The table below gathers 13 crystals that contain mercury and gives their shear modulus, basal-plane lattice thermal conductivity at 300 K and transverse speed of sound, all calculated with PET-MAD-S 1.6 in UPET 0.3.1.

```
crystal	shear modulus (GPa)	basal-plane lattice thermal conductivity at 300 K (W/(m K))	transverse speed of sound (km/s)
MgHg4S5 (I-4m2)	13.54	1.35	1.45
CdHgS2 (P3m1)	13.64	1.72	1.50
Cd2HgSeS2 (I-4m2)	13.70	1.41	1.53
MgHgSe2 (P-4m2)	15.56	1.78	1.66
Al2HgTe4 (I-4)	17.68	2.02	1.79
Zn3Hg3Se2S4 (P3m1)	19.98	1.60	1.78
ZnHgSeS (R3m)	20.27	2.16	1.78
ZnHgS2 (P3m1)	20.31	1.82	1.83
HgAl2Se4 (I-4)	21.69	2.12	2.05
Al2HgS4 (I-4)	23.74	2.64	2.44
BeHgS2 (P3m1)	29.35	4.01	2.25
CaHgF4 (P4/nmm)	30.49	2.73	2.20
CaHgF4 (P4/mmm)	31.60	3.17	2.24
```

In most cases, the crystals with the higher shear modulus are also the ones with the higher basal-plane lattice thermal conductivity at 300 K. The comparison between Zn3Hg3Se2S4 and MgHgSe2 breaks the pattern. The shear modulus is 19.98 GPa for Zn3Hg3Se2S4 and 15.56 GPa for MgHgSe2, but the basal-plane lattice thermal conductivity at 300 K of Zn3Hg3Se2S4, 1.60 W/(m K), is lower than the 1.78 W/(m K) found for MgHgSe2.